## Calculated minimum direct gaps of crystals that contain oxygen

This table lists the minimum direct gaps of 12 crystals that contain oxygen, calculated with HSEsol in VASP. The structures used here come from an earlier relaxation with PBEsol. Unlike the other columns, the mean atomic mass is simply worked out from each formula.

| crystal | structure | mean atomic mass (u) | minimum direct gap (eV) |
|---|---|---|---|
| HfO2 | rutile | 70.16 | 5.514 |
| KLaHf2O6 | Amm2 | 63.10 | 5.296 |
| ZrO2 | P2_1/c | 41.07 | 5.216 |
| InBO3 | R-3c | 34.73 | 5.089 |
| TiO2 | Pnma | 26.62 | 4.854 |
| LiTaNbHO6 | R3 | 37.78 | 4.729 |
| KTa3O8 | Pmmn | 59.16 | 4.676 |
| Ba2ZrTiO6 | P4mm | 50.97 | 3.927 |
| HfTiPb2O6 | I4/m | 73.68 | 3.665 |
| YIn2BiO6 | P-3m1 | 62.35 | 3.445 |
| Al2CO | P-6m2 | 20.49 | 2.866 |
| CaCu2O2 | I4_1/amd | 39.83 | 2.682 |

At 5.514 eV, the minimum direct gap of HfO2 is the largest minimum direct gap here. The smallest minimum direct gap is that of CaCu2O2, at 2.682 eV. The mean atomic mass doesn't follow the minimum direct gap in any obvious pattern across this table. With a minimum direct gap of 4.729 eV for LiTaNbHO6 and 4.676 eV for KTa3O8, the two are almost level, yet their values of mean atomic mass differ clearly, at 37.78 u and 59.16 u.